Using r2SCAN calculations run in VASP, the maximum zone-centre phonon frequency without LO shift and longitudinal speed of sound were determined for 12 crystals of space group R3m. The results are shown below.

\begin{tabular}{lrr}
\hline
crystal & max. phonon at Γ, no LO shift (cm⁻¹) & longitudinal speed of sound (km/s) \\
\hline
AlBP2 & 712.34 & 9.1 \\
InBSbP & 680.95 & 5.2 \\
MgSnN2 & 678.96 & 6.5 \\
B2SbAs & 676.16 & 6.8 \\
Si6SnPb & 447.61 & 5.6 \\
GaAlAs2 & 363.85 & 5.5 \\
GaAlSb2 & 321.76 & 4.5 \\
MgCd3Se2S2 & 321.23 & 4.1 \\
MgSe & 317.71 & 4.8 \\
InAlSb2 & 311.45 & 4.1 \\
In2AsP & 304.58 & 4.5 \\
Mg2TeSe & 303.36 & 4.2 \\
\hline
\end{tabular}

On the whole, the longitudinal speed of sound follows the maximum zone-centre phonon frequency without LO shift, with crystals of higher maximum zone-centre phonon frequency without LO shift mostly showing a higher longitudinal speed of sound. A counterexample is provided by MgCd3Se2S2, whose maximum zone-centre phonon frequency without LO shift of 321.23 cm⁻¹ is higher than the 304.58 cm⁻¹ of In2AsP, while its longitudinal speed of sound of 4.1 km/s is lower than that of In2AsP, which is 4.5 km/s. Likewise, InBSbP does not follow the tendency when set beside B2SbAs. Its maximum zone-centre phonon frequency without LO shift of 680.95 cm⁻¹ is higher than the 676.16 cm⁻¹ of B2SbAs, while its longitudinal speed of sound, at 5.2 km/s, is lower than the 6.8 km/s of B2SbAs. For the 3 crystals that contain boron, the longitudinal speed of sound averages 7.0 km/s. The remaining entries average 4.9 km/s.